## Computed electron affinity, minimum direct gap and ionisation energy of films that contain silver

GPAW calculations with PBE0@PBE give the electron affinity, minimum direct gap and ionisation energy of the 6 films that contain silver listed here. Geometries come from an earlier relaxation with r2SCAN.

| crystal | crystal structure | film | electron affinity (eV) | minimum direct gap (eV) | ionisation energy (eV) |
|---|---|---|---|---|---|
| AgGaS2(110) | I-42d | 14.0 Å | 3.8 | 3.4 | 7.2 |
| TlAgSe(010) | Pnma | 6.9 Å | 3.4 | 2.3 | 5.8 |
| AgReO4(001) | I4_1/a | 11.6 Å | 4.4 | 4.7 | 8.9 |
| BaAgAs(11-20) | P6_3/mmc | 9.0 Å | 2.5 | 1.6 | 4.1 |
| Ag3PS4(100) | Pmn2_1 | 11.3 Å | 3.2 | 3.6 | 6.8 |
| AgCl(001) | rock salt | 16.3 Å | 3.8 | 4.6 | 7.0 |

AgReO4(001) has the largest minimum direct gap (4.7 eV), BaAgAs(11-20) the smallest (1.6 eV). Crystals with a larger minimum direct gap mostly have a higher ionisation energy as well. Ag3PS4(100) and AgGaS2(110) run against this trend. The minimum direct gap of Ag3PS4(100) is larger (3.6 eV against 3.4 eV), but its ionisation energy is lower (6.8 eV against 7.2 eV).